Films with (11-20) faces compared by band gap, electron affinity and ionisation energy

The table lists the band gap, electron affinity and ionisation energy of 6 films with (11-20) faces, calculated with revPBE in VASP. Structural relaxation was done separately, with PBE.

```
crystal           crystal structure             film  band gap (eV)  electron affinity (eV)  ionisation energy (eV)
Si3GeSn2(11-20)                P3m1  6.3 Å, H-capped          1.441                     3.2                     4.7
HfAlN2F(11-20)                P-6m2           11.6 Å          0.645                     3.3                     3.9
CdPbTeSe(11-20)                 R3m            8.7 Å          1.725                     3.3                     5.0
AlIn2As2P(11-20)               P3m1            4.2 Å          1.846                     3.5                     5.3
GaSb(11-20)                wurtzite            4.4 Å          1.370                     3.6                     5.0
Cd2TeSe(11-20)                 P3m1            9.1 Å          1.549                     4.0                     5.5
```

Looking across the table, ionisation energy and electron affinity mostly move together, a higher ionisation energy usually meaning a larger electron affinity. Si3GeSn2(11-20) runs against this trend: its ionisation energy is higher than that of HfAlN2F(11-20) (4.7 eV against 3.9 eV), yet its electron affinity, at 3.2 eV, is smaller than the 3.3 eV of HfAlN2F(11-20). In this set, the ionisation energy is highest for Cd2TeSe(11-20) (5.5 eV) and lowest for HfAlN2F(11-20) (3.9 eV).